### Crystals that contain zirconium compared by band gap and effective electron mass

Using SIESTA 5.4.2 at the RPBE level, we computed the band gap and effective electron mass of 6 crystals that contain zirconium. The table collects these results. The crystal structures had been relaxed with PBEsol before these calculations. Mind that the mean atomic mass was not calculated in the same sense as the other columns: it is fixed by the chemical formula.

```
crystal	mean atomic mass (u)	band gap (eV)	electron mass (mₑ)
Zr3HfO8 (Pmm2)	48.35	4.1	0.831
SrZrO3 (Pnma)	45.37	3.8	0.671
BaCaZr2O6 (Imm2)	45.59	3.8	1.017
ZrHfTi2O8 (Pm)	41.12	3.3	1.017
ZrHf2SnO8 (Pmm2)	57.91	2.6	0.461
Zr2HfGeO8 (P2/m)	46.80	1.9	0.648
```

Although SrZrO3 and BaCaZr2O6 agree closely in mean atomic mass (45.37 u and 45.59 u), the effective electron mass of SrZrO3 is 0.671 mₑ and that of BaCaZr2O6 is 1.017 mₑ. In most cases, the crystal with the higher mean atomic mass has the smaller effective electron mass. Compare Zr3HfO8 with SrZrO3. Although Zr3HfO8 has the higher mean atomic mass of the two (48.35 u against 45.37 u), its effective electron mass of 0.831 mₑ is larger than the 0.671 mₑ of SrZrO3.